The table below lists the substitution energy, distance to the site's neighbours and change in volume per atom of 15 tellurium-doped crystals, calculated with r2SCAN+rVV10 in the unnamed plane-wave code.

```
crystal,crystal structure,defect,substitution energy (eV),mean distance to neighbours (Å),change in volume (%)
SiC,P3m1,"Te-doped, cell of 40 atoms",7.574,2.128,2.78
WS2,P6_3/mmc,"Te-doped, cell of 24 atoms",6.455,2.546,3.51
Ga3Se2S,P3m1,"Te-doped, cell of 36 atoms",0.754,2.608,1.43
CdSe,rock salt,"Te-doped, cell of 54 atoms",0.740,2.930,0.83
Hf3N4,I-43d,"Te-doped, cell of 56 atoms",8.723,2.387,0.90
In2SbAs,P-4m2,"Te-doped, cell of 32 atoms",0.333,2.940,2.27
ZnS,zinc blende,"Te-doped, cell of 32 atoms",4.201,2.775,3.61
SnS2,P6_3mc,"Te-doped, cell of 54 atoms",1.887,2.658,0.45
BiFeO3,R3c,"Te-doped, cell of 40 atoms",4.062,2.138,3.03
PbTiO3,P4mm,"Te-doped, cell of 40 atoms",3.934,2.495,-0.02
GeO2,rutile,"Te-doped, cell of 24 atoms",4.997,2.091,6.90
AlN,zinc blende,"Te-doped, cell of 54 atoms",9.800,2.199,2.53
Sn,diamond,"Te-doped, cell of 32 atoms",1.101,2.990,1.71
GeS2,P4_2/nmc,"Te-doped, cell of 24 atoms",1.025,2.545,3.57
ThSeO,P4/nmm,"Te-doped, cell of 24 atoms",1.318,3.316,1.93
```

- Crystals with a higher substitution energy tend to have a smaller distance to the site's neighbours, although the relation is not strict.
- The tendency does not hold for Te-doped ZnS and Te-doped GeS2. The substitution energy is 4.201 eV for Te-doped ZnS and 1.025 eV for Te-doped GeS2, but the distance to the site's neighbours of Te-doped ZnS, 2.775 Å, is larger than the 2.545 Å of Te-doped GeS2.
- Among these crystals, the distance to the site's neighbours is largest for Te-doped ThSeO (3.316 Å) and smallest for Te-doped GeO2 (2.091 Å).